Crystals of three elements: computed minimum direct gap and effective hole mass

Calculations with r2SCAN+rVV10 in VASP 6.6.1 were carried out for 17 crystals of three elements, and the resulting minimum direct gap and effective hole mass are collected in the table. The crystal structures had been relaxed beforehand with rev-vdW-DF2, a different method from the one used here. The mean atomic mass in the table is not a result of the calculations but follows directly from the formula.

| crystal | structure | mean atomic mass (u) | minimum direct gap (eV) | hole mass (mₑ) |
|---|---|---|---|---|
| W4Te5Se3 | P3m1 | 134 | 0.93 | 1.521 |
| Ba2Bi2Se5 | P-3m1 | 121 | 0.71 | 0.506 |
| MoTeSe | P6_3mc | 101 | 1.33 | 1.091 |
| MoTeSe | P-6m2 | 101 | 0.61 | 0.958 |
| WMoSe4 | Pmma | 99 | 1.26 | 0.914 |
| Ca2Bi2Se5 | P-3m1 | 99 | 1.10 | 0.399 |
| Sn2AsBr | Pmn2_1 | 98 | 0.94 | 0.281 |
| PtAsF | P3m1 | 96 | 1.71 | 0.402 |
| Mo2TeSe3 | P3m1 | 93 | 1.10 | 1.161 |
| Cu2ICl | Amm2 | 72 | 1.67 | 0.404 |
| BaSn3O4 | Cm | 70 | 1.06 | 1.209 |
| WMoS4 | Pmma | 68 | 1.61 | 0.712 |
| CdSn3O4 | P4mm | 67 | 1.39 | 0.847 |
| WMo3S8 | Imm2 | 61 | 1.65 | 0.731 |
| ZnSnO2 | Cmc2_1 | 54 | 1.68 | 0.655 |
| WMoO6 | P2_1/m | 47 | 2.35 | 1.689 |
| MgGa2H8 | P-3m1 | 16 | 4.62 | 1.245 |

- Of all entries, MgGa2H8 has the largest minimum direct gap, at 4.62 eV, while MoTeSe (P-6m2) has the smallest minimum direct gap, at 0.61 eV.
- A larger minimum direct gap mostly goes together with a lower mean atomic mass in this table.
- A counterexample is given by PtAsF and CdSn3O4. Although PtAsF has the larger minimum direct gap (1.71 eV against 1.39 eV), a higher mean atomic mass is obtained for it (96 u against 67 u).
- A further exception is found for MoTeSe (P6_3mc) and BaSn3O4: MoTeSe (P6_3mc) has the larger minimum direct gap of the two (1.33 eV against 1.06 eV), yet its mean atomic mass is higher (101 u against 70 u).
- The 7 crystals that contain selenium have a mean minimum direct gap of 1.01 eV. For the remaining crystals it is 1.87 eV.